Using SIESTA at the LDA level, the effective electron mass, minimum direct gap and effective hole mass were obtained for 11 crystals that contain aluminium. They are listed below. All structures were first relaxed using PBEsol.

| crystal | electron mass (mₑ) | minimum direct gap (eV) | hole mass (mₑ) |
|---|---|---|---|
| Al2SbAs (R3m) | 0.1 | 0.4 | 0.19 |
| YAlGa2N4 (Pm) | 0.2 | 1.9 | 1.72 |
| AlGa5N6 (P3m1) | 0.2 | 2.3 | 0.53 |
| YAlN2 (P3m1) | 0.3 | 2.5 | 1.80 |
| AlIn2N3 (C2/c) | 0.3 | 1.0 | 0.74 |
| Al2Ga2GeO8 (C2/m) | 0.3 | 2.9 | 2.69 |
| Al3Ga4P7 (R3m) | 0.4 | 1.7 | 0.26 |
| ZnAl2S4 (spinel) | 0.4 | 2.3 | 0.60 |
| AlBP2 (P-4m2) | 0.4 | 0.6 | 0.32 |
| AlGaP2S8 (C2) | 0.7 | 2.1 | 0.66 |
| ScAlN2 (Pna2_1) | 1.3 | 2.5 | 0.83 |

Crystals with a larger minimum direct gap mostly have a larger effective hole mass as well. The tendency does not hold for AlGa5N6 and AlIn2N3. Although AlGa5N6 has the larger minimum direct gap of the two (2.3 eV, 1.0 eV), its effective hole mass of 0.53 mₑ is smaller than the 0.74 mₑ of AlIn2N3. ZnAl2S4 and YAlGa2N4 are a further exception. ZnAl2S4 has the larger minimum direct gap (2.3 eV against 1.9 eV), yet its effective hole mass of 0.60 mₑ is smaller than that of YAlGa2N4, which is 1.72 mₑ. Al2Ga2GeO8 has the largest minimum direct gap in the table (2.9 eV) and Al2SbAs the smallest (0.4 eV).